Each of the 7 magnesium-doped crystals in the table was calculated with rVV10 using the unnamed code, and the columns give their change in volume per atom and distance to the site's neighbours.

| crystal | crystal structure | defect | change in volume (%) | mean distance to neighbours (Å) |
|---|---|---|---|---|
| NiSi2 | fluorite | Mg-doped, cell of 48 atoms | 3.1 | 2.58 |
| WS2 | P6_3/mmc | Mg-doped, cell of 24 atoms | 1.9 | 2.51 |
| MoSe2 | P6_3/mmc | Mg-doped, cell of 24 atoms | 1.9 | 2.64 |
| PtSe2 | CdI2 type | Mg-doped, cell of 27 atoms | 1.4 | 2.67 |
| GeSb2Te4 | R3m | Mg-doped, cell of 28 atoms | −0.1 | 2.86 |
| ScVBr6 | P-31m | Mg-doped, cell of 48 atoms | −0.5 | 2.67 |
| SbAsSe3 | Pnma | Mg-doped, cell of 40 atoms | −1.0 | 2.75 |

The largest change in volume per atom in the table belongs to Mg-doped NiSi2 (3.1 %), the smallest to Mg-doped SbAsSe3 (−1.0 %). As a rule, though not always, a crystal with a larger distance to the site's neighbours has a smaller change in volume per atom. An exception is found in Mg-doped NiSi2 and Mg-doped WS2, where the crystal with the larger distance to the site's neighbours, Mg-doped NiSi2 (2.58 Å against 2.51 Å), has the larger change in volume per atom, 3.1 % against 1.9 %.